**Calculated formation energy, Young's modulus and transverse speed of sound for crystals that contain aluminium**

For 7 crystals that contain aluminium I computed the formation energy, Young's modulus and transverse speed of sound with MACE-MPA-0 in MACE 0.3.16, and the results are collected in the table below.

| crystal | structure | formation energy (eV/atom) | Young's modulus (GPa) | transverse speed of sound (km/s) |
|---|---|---|---|---|
| TiNbAl4 | Amm2 | −0.402 | 199 | 4.27 |
| TiAl2Co | P4/mmm | −0.495 | 210 | 4.17 |
| La3TiAl2O9 | Cmmm | −3.429 | 270 | 4.09 |
| AlIn3O6 | R-3 | −2.017 | 180 | 3.25 |
| ZnAl4Ni | I422 | −0.217 | 111 | 3.12 |
| LaScAlBiO6 | R3 | −2.811 | 132 | 2.77 |
| Al2Ga3InSb6 | P31m | −0.161 | 62 | 2.20 |

On the whole, a higher Young's modulus goes along with a higher transverse speed of sound in this set. One pair that goes against the trend is La3TiAl2O9 and TiNbAl4. The Young's modulus is 270 GPa for La3TiAl2O9 and 199 GPa for TiNbAl4, while the transverse speed of sound is 4.09 km/s and 4.27 km/s, so the transverse speed of sound of La3TiAl2O9 is lower despite its higher Young's modulus. Taking only the 3 crystals that contain titanium, the average transverse speed of sound is 4.18 km/s, compared with 2.83 km/s for those that do not.

Calculations like these do not tell us whether all of these crystals can actually be made, and some of them exist only on paper.